Table of maximum shift of a host atom, defect formation energy and outward shift of the neighbours across oxygen vacancies

For 10 oxygen vacancies we calculated the maximum shift of a host atom, defect formation energy and outward shift of the neighbours with MACE-MPA-0, using MACE. The results are collected in the table below.

| crystal | crystal structure | defect | max. shift of a host atom (Å) | defect formation energy (eV) | mean outward shift of neighbours (Å) |
|---|---|---|---|---|---|
| Cd4SiGeO8 | P2/m | O vacancy (next to 1 Si), cell of 27 atoms | 0.2 | 3.495 | 0.2 |
| K3Ta2NbO9 | P4/mmm | O vacancy (site 2 of 4), cell of 29 atoms | 0.2 | 4.878 | 0.2 |
| ZrHfO4 | C2/m | O vacancy (next to 3 Zr), cell of 35 atoms | 0.1 | 5.685 | 0.1 |
| TiGeO4 | P-42_1m | O vacancy (next to 2 Ge and 1 Ti), cell of 23 atoms | 0.3 | 4.083 | 0.1 |
| Zn2Sn3O8 | P6_3mc | O vacancy (next to 3 Sn), cell of 25 atoms | 0.1 | 4.133 | 0.0 |
| SrLaGaO4 | I4mm | O vacancy (next to 2 Ga), cell of 34 atoms | 0.2 | 4.995 | 0.0 |
| RhIr3O8 | P2/m | O vacancy (site 2 of 4), cell of 23 atoms | 0.1 | 3.557 | 0.0 |
| AlGaCu2O4 | P-3m1 | O vacancy (next to 3 Al and 1 Cu), cell of 31 atoms | 0.4 | 5.886 | -0.1 |
| Na2Zn2O3 | P2_1/c | O vacancy (3-fold site), cell of 27 atoms | 0.4 | 3.998 | -0.3 |
| Cu5Ag3O4 | Cm | O vacancy (next to 4 Cu), cell of 23 atoms | 0.3 | 2.803 | -0.3 |

The defect formation energy spans a range from 2.803 eV for the O vacancy in Cu5Ag3O4 up to 5.886 eV for the O vacancy in AlGaCu2O4. There is no clear connection here between outward shift of the neighbours and defect formation energy. We consider neutral defects only, and the energies assume atoms are exchanged with the pure elements.